The table below lists the outward shift of the neighbours, defect formation energy and maximum shift of a host atom of 9 point defects in crystals that contain indium, all calculated with PET-MAD-S 1.6 in UPET 0.3.1.

```
crystal	crystal structure	defect	mean outward shift of neighbours (Å)	defect formation energy (eV)	max. shift of a host atom (Å)
AlIn7Sb2As6	Pm	In vacancy (site 1 of 7), cell of 31 atoms	-0.27	3.630	0.416
Zr2InC	P6_3/mmc	Zr-on-In antisite, cell of 32 atoms	0.01	1.456	0.063
InP	rock salt	In vacancy, cell of 31 atoms	0.14	2.701	0.143
ScIn3	Cu3Au type	In vacancy, cell of 31 atoms	-0.06	0.146	0.133
Al3In2P5	R3m	P vacancy (site 4 of 5), cell of 29 atoms	-0.22	2.326	0.370
GaInSb2	R3m	Ga vacancy, cell of 27 atoms	-0.26	2.386	0.528
Al2GaInSb4	I-42m	In-on-Al antisite, cell of 32 atoms	0.13	0.086	0.128
Ga4In3As2P5	Cm	P vacancy (site 3 of 5), cell of 27 atoms	-0.14	2.557	0.508
Hf3InN4	Pm-3m	In vacancy, cell of 31 atoms	0.04	-2.959	0.071
```

Of all the crystals here, the In vacancy in InP has the largest outward shift of the neighbours, at 0.14 Å, and the In vacancy in AlIn7Sb2As6 the smallest outward shift of the neighbours, at −0.27 Å. Where the outward shift of the neighbours is larger, the maximum shift of a host atom is usually smaller. One pair that breaks the pattern is the In vacancy in InP and the Zr-on-In antisite in Zr2InC. Although the In vacancy in InP has a larger outward shift of the neighbours (0.14 Å, compared with 0.01 Å for the Zr-on-In antisite in Zr2InC), its maximum shift of a host atom is larger (0.143 Å, compared with 0.063 Å). These energies are for neutral defects, with atoms exchanged against the pure elements.